Calculations with PET-OMAD-S in UPET 0.3.1 give the Young's modulus, elastic constant C13 and mean nearest-neighbour distance of the 13 crystals of space group R3m shown in the table.

| crystal | Young's modulus (GPa) | C13 (GPa) | mean nearest-neighbour distance (Å) |
|---|---|---|---|
| Ga2In2Bi2SbAs | 47.0 | 26.62 | 2.690 |
| MgSnSeS | 79.0 | 45.57 | 2.737 |
| TaNb2WB4 | 377.1 | 159.96 | 2.264 |
| Mg3Zn4Se5S2 | 56.4 | 35.81 | 2.433 |
| CdSnSb2 | 37.6 | 25.01 | 2.781 |
| In4BSb4As | 54.7 | 32.78 | 2.604 |
| BeHgS2 | 78.7 | 51.06 | 2.189 |
| Ga3AlAs4 | 93.2 | 32.07 | 2.453 |
| AlInAs2 | 74.1 | 33.51 | 2.501 |
| Ge2SnPb2 | 31.7 | 31.34 | 2.698 |
| ZrHf3CN3 | 387.8 | 169.12 | 2.255 |
| SrCaNCl | 86.8 | 30.47 | 2.603 |
| In3B4Sb4As3 | 65.3 | 55.84 | 2.317 |

A higher elastic constant C13 mostly goes with a smaller mean nearest-neighbour distance in this table. An exception: MgSnSeS has a higher elastic constant C13 than Ga3AlAs4 (45.57 GPa and 32.07 GPa), but the mean nearest-neighbour distance of MgSnSeS, 2.737 Å, is larger than that of Ga3AlAs4, 2.453 Å. At one end of the elastic constant C13 range stands ZrHf3CN3 with 169.12 GPa. At the other end stands CdSnSb2 with 25.01 GPa.